Calculated density and formation energy of crystals that contain arsenic

For 9 crystals that contain arsenic, the density and formation energy were computed at the PBEsol level with VASP. The results are collected in the table.

| crystal | density (g/cm³) | formation energy (eV/atom) |
|---|---|---|
| In5As2P3 (Imm2) | 5.121 | -0.196 |
| Ga3As2P (Cc) | 4.961 | -0.341 |
| Ga2In4Sb3As2P (C2) | 5.531 | -0.143 |
| In3AsN2 (Imm2) | 6.543 | 0.033 |
| GaSbAsN (I2_12_12_1) | 5.980 | 0.122 |
| Ga4AsPN2 (P-42m) | 5.396 | -0.208 |
| Al4GaBiAs4 (R3m) | 4.659 | -0.286 |
| CrRuAs2 (Pmc2_1) | 8.496 | -0.235 |
| SrPd2BiAs (I4mm) | 8.660 | -0.652 |

No clear relation between the density and the formation energy is apparent in this table. The highest formation energy in the table is found for GaSbAsN (0.122 eV/atom), the lowest for SrPd2BiAs (-0.652 eV/atom).

It cannot be concluded from calculations of this kind that all of these crystals can be made. Some exist only on paper.